# Exercise: minimum direct gaps for crystals of four elements

We look at 12 crystals of four elements. The table gives their minimum direct gaps. The values were calculated in VASP with HSE06. The crystal structures were relaxed beforehand with rev-vdW-DF2. The mean atomic mass needs no calculation of the crystal. The formula is enough. Whether all of these crystals can be made is not shown by calculations of this kind. Some exist only on paper.

| crystal | structure | mean atomic mass (u) | minimum direct gap (eV) |
|---|---|---|---|
| AgBiNF | P3m1 | 87.46 | 2.08 |
| NbSn2SbO6 | Amm2 | 54.81 | 1.99 |
| WMoTe2S2 | P3m1 | 99.85 | 1.72 |
| SrSnCO | P3m1 | 58.59 | 1.37 |
| W3SnSeS7 | P3m1 | 81.14 | 1.33 |
| Ge2Sn2SeS7 | P3m1 | 57.17 | 1.22 |
| AlGe2SbS5 | P3m1 | 50.48 | 0.98 |
| GaGe2BiS5 | P3m1 | 64.92 | 0.94 |
| W3MoTe3Se5 | P3m1 | 118.76 | 0.93 |
| AlGe2SbSe5 | P3m1 | 76.54 | 0.91 |
| AlGe2SbTe5 | P3m1 | 103.56 | 0.75 |
| Al3B3PN5 | P3m1 | 17.87 | 0.64 |

The minimum direct gap ranges from 0.64 eV for Al3B3PN5 to 2.08 eV for AgBiNF. In this table, knowing the minimum direct gap does not tell us much about the mean atomic mass.

On average, the minimum direct gap is 0.82 eV for the crystals that contain aluminium, of which there are 4. It is 1.45 eV for the rest. Compare GaGe2BiS5 with W3MoTe3Se5. The minimum direct gap is almost equal, 0.94 eV and 0.93 eV. But the mean atomic mass is 64.92 u for GaGe2BiS5 and 118.76 u for W3MoTe3Se5.